Calculations with PBE in VASP gave the Young's modulus, formation energy and volume per atom shown below for 11 crystals that contain germanium. Volumes from PBE are usually slightly larger than measured ones. Densities are correspondingly slightly too low.

```
crystal           Young's modulus (GPa)  formation energy (eV/atom)  volume per atom (Å³)
CsGeI2Cl (Pmmm)                    23.5                      −1.036                 39.19
Ge3Pb (Cmcm)                       62.5                       0.155                 28.51
Ge3PbSe4 (Pm-3m)                   89.6                      −0.238                 24.78
CaGe2 (R-3m)                       78.7                      −0.482                 24.03
ScGe4Sn3 (Pm-3m)                   33.1                       0.044                 23.84
SiGe (Pmma)                       133.1                       0.018                 21.94
Mg8SiGe3 (Pm-3m)                  102.4                      −0.246                 21.84
GeAs3 (Im-3m)                     126.7                       0.108                 20.25
GeS (rock salt)                   116.7                      −0.202                 20.02
Mg3GeO4 (Cmmm)                    197.2                      −2.128                 10.72
Si2GeSnO8 (Cmmm)                  341.5                      −2.024                  9.54
```

The extremes of Young's modulus are 341.5 GPa for Si2GeSnO8 and 23.5 GPa for CsGeI2Cl. Most crystals with a higher Young's modulus show a smaller volume per atom. Compare Ge3PbSe4 and ScGe4Sn3. The Young's modulus is 89.6 GPa for Ge3PbSe4 and 33.1 GPa for ScGe4Sn3, and the volume per atom is 24.78 Å³ for Ge3PbSe4 and 23.84 Å³ for ScGe4Sn3. The crystal with the higher Young's modulus thus has the larger volume per atom, against the tendency.